For 9 crystals of space group Cm that contain arsenic, the effective hole mass, formation energy and volume per atom were calculated with PBEsol using GPAW, and the results are collected in the following table. Unlike the other columns, the mean atomic mass is not calculated but follows directly from the formula.

```
crystal,hole mass (mₑ),formation energy (eV/atom),volume per atom (Å³),mean atomic mass (u)
Al5InAs2P4,0.35,-0.46,22.040,43.62
Al3In3As2P4,0.25,-0.35,23.563,58.26
Al2B3As5,0.25,-0.02,16.986,46.10
Al6Sb2As3P,0.24,-0.33,24.413,55.10
Al6Sb3AsP2,0.22,-0.26,25.004,55.34
Al3Ga2InAs6,0.15,-0.35,23.751,65.40
AlIn4As2P3,0.12,-0.27,25.249,72.90
AlGa2As3,0.12,-0.35,23.005,65.20
In4AsP3,0.09,-0.21,25.925,78.39
```

In most cases, a crystal with a larger effective hole mass has a lower mean atomic mass. Compared with Al6Sb2As3P, Al3In3As2P4 has the larger effective hole mass (0.25 mₑ against 0.24 mₑ). Even so, its mean atomic mass is higher: 58.26 u against 55.10 u. At one end of the range lies Al5InAs2P4, with an effective hole mass of 0.35 mₑ. At the other lies In4AsP3, with 0.09 mₑ.